# Crystals that contain selenium: calculated Young's modulus, bulk modulus and mean nearest-neighbour distance

Below are calculated values of the Young's modulus, bulk modulus and mean nearest-neighbour distance for 6 crystals that contain selenium, obtained with HISS+SOC in the unnamed plane-wave code.

\begin{tabular}{lrrrr}
\hline
crystal & structure & Young's modulus (GPa) & bulk modulus (GPa) & mean nearest-neighbour distance (Å) \\
\hline
BaW2Se6 & C2/m & 40 & 44.33 & 2.530 \\
LiGaSe2 & I-42d & 54 & 42.27 & 2.434 \\
Li2Ga2Se3S & C2 & 57 & 44.36 & 2.361 \\
LiGaSeS & I2\_12\_12\_1 & 61 & 46.48 & 2.348 \\
Li2Ga2SeS3 & C2 & 63 & 48.94 & 2.322 \\
Li2TaNbSe6 & R3 & 69 & 49.48 & 2.454 \\
\hline
\end{tabular}

Li2TaNbSe6 stands out with the highest Young's modulus, 69 GPa, whereas the lowest value, 40 GPa, is found for BaW2Se6. There is a general tendency for the Young's modulus to be higher where the bulk modulus is higher. BaW2Se6 and LiGaSe2 run against this tendency. Although the bulk modulus of BaW2Se6 is higher, 44.33 GPa as against 42.27 GPa, its Young's modulus (40 GPa) is lower than that of LiGaSe2 (54 GPa). BaW2Se6 and Li2Ga2Se3S differ little in bulk modulus, at 44.33 GPa and 44.36 GPa, but clearly in Young's modulus, at 40 GPa and 57 GPa.